# Table of Fermi velocity and volume per atom for crystals that contain gold

For 9 crystals that contain gold, the Fermi velocity and volume per atom were calculated with PBE, using GPAW, and are listed below. Unlike the other columns, the mean atomic mass comes directly from the formula.

```
crystal      structure  mean Fermi velocity (×10⁵ m/s)  mean atomic mass (u)  volume per atom (Å³)
AlNiCuAu         F-43m                             7.8                  86.5                 13.84
GaNiCuAu         F-43m                             7.6                  97.2                 13.99
Zn2CuAu        Heusler                            13.6                  97.8                 14.75
BeAu2           I4/mmm                            11.0                 134.3                 14.80
Ni2AuSn          F-43m                             5.7                 108.3                 15.29
CuAu3       Cu3Au type                             9.0                 163.6                 16.78
Cd3Au       Cu3Au type                            11.9                 133.6                 20.45
In2CuAu          P-3m1                             9.7                 122.5                 21.22
Cd2Au     antifluorite                            10.9                 140.6                 23.74
```

In the table, the volume per atom of Cd2Au (23.74 Å³) is the largest, and that of AlNiCuAu (13.84 Å³) the smallest. The volume per atom and the mean atomic mass tend to rise together: where the volume per atom is larger, the mean atomic mass is mostly higher as well. The tendency does not hold for In2CuAu compared with BeAu2. Although the volume per atom of In2CuAu is larger, at 21.22 Å³ against 14.80 Å³, its mean atomic mass of 122.5 u is lower than the 134.3 u of BeAu2. Averaged over the 3 crystals that contain nickel, the volume per atom is 14.37 Å³. For the remaining crystals it is 18.62 Å³. Zn2CuAu and BeAu2 have nearly the same volume per atom (14.75 Å³ and 14.80 Å³) but clearly different mean atomic masses (97.8 u and 134.3 u).

Measured volumes are usually slightly smaller than those from PBE, so the calculated densities are slightly low.